Calculated values, PW91 in SIESTA 5.4.2: maximum zone-centre phonon frequency without LO shift, mean nearest-neighbour distance and minimum direct gap for 12 crystals that contain magnesium, one row per crystal. I took the mean atomic mass from the formula, not from the calculations.

| crystal | max. phonon at Γ, no LO shift (cm⁻¹) | mean atomic mass (u) | mean nearest-neighbour distance (Å) | minimum direct gap (eV) |
|---|---|---|---|---|
| MgSiO3 (R-3) | 766.4 | 20 | 1.84 | 5.81 |
| MgZnIn4O8 (F-43m) | 567.5 | 48 | 2.11 | 1.41 |
| Mg2ZnCdO4 (P4mm) | 554.6 | 36 | 2.12 | 1.95 |
| Mg2ZnCdO4 (P4/mmm) | 549.2 | 36 | 2.23 | 2.02 |
| Mg3TeSeS (P3m1) | 345.4 | 52 | 2.59 | 1.48 |
| MgCdTeS (P3m1) | 334.6 | 74 | 2.59 | 0.66 |
| Mg2TeS (P-4m2) | 298.1 | 52 | 2.60 | 1.96 |
| Mg3P2 (P-3m1) | 334.4 | 27 | 2.62 | 1.69 |
| Mg3As2 (P-3m1) | 291.1 | 45 | 2.70 | 0.84 |
| Mg2Si (antifluorite) | 279.4 | 26 | 2.77 | 1.90 |
| Mg2Ge (antifluorite) | 249.2 | 40 | 2.79 | 0.99 |
| KMgAs (P4/nmm) | 303.6 | 46 | 3.00 | 1.18 |

On the whole the maximum zone-centre phonon frequency without LO shift falls as the mean nearest-neighbour distance rises, with some exceptions. One exception is KMgAs: its mean nearest-neighbour distance is larger than that of Mg3As2 (3.00 Å against 2.70 Å), yet its maximum zone-centre phonon frequency without LO shift is higher (303.6 cm⁻¹ against 291.1 cm⁻¹). I split the table: the 4 crystals that contain oxygen average 609.4 cm⁻¹ in maximum zone-centre phonon frequency without LO shift, the remaining ones 304.5 cm⁻¹. I get the lowest maximum zone-centre phonon frequency without LO shift for Mg2Ge (249.2 cm⁻¹) and the highest maximum zone-centre phonon frequency without LO shift for MgSiO3 (766.4 cm⁻¹).